The table below lists the lattice parameter a and maximum atomic spin moment of 9 crystals of space group P31c, all calculated with PBE+U in VASP 6.6.1.

| crystal | a (Å) | max. spin moment of an atom (μB) |
|---|---|---|
| KFeGeO4 | 5.444 | 4.24 |
| FeBi3O6 | 7.725 | 4.13 |
| Li2MgV3O8 | 5.891 | 1.03 |
| RbFeSnO4 | 5.736 | 4.22 |
| CrAgPtF6 | 5.713 | 2.96 |
| V3MnAg2O8 | 6.020 | 4.54 |
| CsVCuO4 | 5.676 | 0.58 |
| Li2V3MnO8 | 5.925 | 4.58 |
| VMn3Ag2O8 | 6.311 | 3.93 |

Comparing the lattice parameter a with the maximum atomic spin moment row by row, no consistent pattern shows up. The lattice parameter a is largest for FeBi3O6, at 7.725 Å, and smallest for KFeGeO4, at 5.444 Å. Despite a very similar lattice parameter a, 5.713 Å and 5.676 Å, the maximum atomic spin moment of CrAgPtF6 (2.96 μB) is clearly different from that of CsVCuO4 (0.58 μB).